Crystals that contain manganese, calculated degree of spin polarisation near the Fermi level and volume per atom

Using VASP with r2SCAN, we computed the degree of spin polarisation near the Fermi level and volume per atom of 10 crystals that contain manganese. The table gives the values.

| crystal | structure | degree of spin polarisation (%) | volume per atom (Å³) |
|---|---|---|---|
| SrMnPb2 | I4/mmm | 27.7 | 30.5 |
| Ba2MnCu2Se2O2 | I4/mmm | 27.1 | 18.8 |
| MnAu2Sn | Heusler | 34.3 | 18.7 |
| MnPtP | half-Heusler | 77.1 | 16.6 |
| MnCu2Sn | Cmcm | 33.0 | 15.0 |
| Mn2FePd4Pt | Pmm2 | 44.9 | 14.7 |
| MnRh | CsCl type | 67.5 | 13.8 |
| Mn3Si | Cu3Au type | 11.4 | 12.6 |
| MnNiRhSi | F-43m | 44.1 | 12.4 |
| MnNi2Si | Heusler | 25.0 | 11.4 |

In this table, the volume per atom and the degree of spin polarisation near the Fermi level showed no clear relation to each other. Of the crystals in the table, SrMnPb2 had the largest volume per atom (30.5 Å³) and MnNi2Si the smallest volume per atom (11.4 Å³).